Calculations with SevenNet-l3i5+D3(BJ), carried out in SevenNet 0.13.0, provided the defect formation energy, outward shift of the neighbours and maximum shift of a host atom of the 9 hafnium vacancies given in the table.

\begin{tabular}{lrrrrr}
\hline
crystal & crystal structure & defect & defect formation energy (eV) & mean outward shift of neighbours (Å) & max. shift of a host atom (Å) \\
\hline
Hf2Se3S & P3m1 & Hf vacancy (next to 3 S and 3 Se), cell of 23 atoms & 6.61 & 0.24 & 1.18 \\
HfO2 & Pca2\_1 & Hf vacancy, cell of 23 atoms & 16.65 & 0.23 & 0.72 \\
ZrHf2TiO8 & Pm & Hf vacancy (site 1 of 2), cell of 23 atoms & 16.27 & 0.18 & 0.46 \\
HfSiO4 & I4\_1/amd & Hf vacancy, cell of 35 atoms & 18.02 & 0.13 & 0.19 \\
ZrHfO4 & P-4m2 & Hf vacancy, cell of 23 atoms & 16.75 & 0.09 & 0.22 \\
Zr2Hf2Se7S & Pm & Hf vacancy (next to 1 S and 5 Se), cell of 23 atoms & 6.39 & 0.08 & 0.95 \\
HfSe2 & CdI2 type & Hf vacancy, +1.5\% biaxial strain in the (0001) plane, cell of 26 atoms & 6.15 & 0.05 & 1.08 \\
HfSeS & – & Hf vacancy, sheet, cell of 35 atoms & 7.49 & 0.00 & 0.11 \\
Hf3TiSe8 & P2/m & Hf vacancy (site 3 of 3), cell of 23 atoms & 6.94 & -0.06 & 0.22 \\
\hline
\end{tabular}

Where the defect formation energy is higher, the maximum shift of a host atom is mostly smaller. An exception to this trend is the Hf vacancy in HfO2: its defect formation energy is higher than that of the Hf vacancy in Hf3TiSe8 (16.65 eV vs 6.94 eV), yet its maximum shift of a host atom is larger (0.72 Å vs 0.22 Å).